We calculate minimum direct gap and volume per atom for 8 crystals that contain scandium with PBEsol, using VASP 6.6.1, and list them below. The calculations do not produce the mean atomic mass. The formula determines it.

```
crystal	structure	minimum direct gap (eV)	mean atomic mass (u)	volume per atom (Å³)
Cs2ScAgCl6	Fm-3m	3.17	63.13	27.47
KScTi2O6	I-42m	2.03	27.58	10.90
ScAuSi	half-Heusler	1.61	90.00	19.08
Sc4AsN3	Cm	1.39	37.10	16.68
ScAlIn2N4	I-4m2	1.19	44.70	11.29
Sc3In2BN6	P3m1	1.08	38.28	10.69
ScAlTeC	R3m	0.78	52.89	21.37
Sc2GaInN4	P4/mmm	0.59	41.31	11.26
```

At the top in volume per atom stands Cs2ScAgCl6 with 27.47 Å³, at the bottom Sc3In2BN6 with 10.69 Å³. A higher mean atomic mass mostly goes with a larger volume per atom. Exceptions exist, among them Sc2GaInN4 and Sc4AsN3. The mean atomic mass of Sc2GaInN4 is higher (41.31 u versus 37.10 u), while its volume per atom is smaller (11.26 Å³ versus 16.68 Å³). Crystals that contain indium (3 in the table) average 11.08 Å³ in volume per atom, against 19.10 Å³ for the others.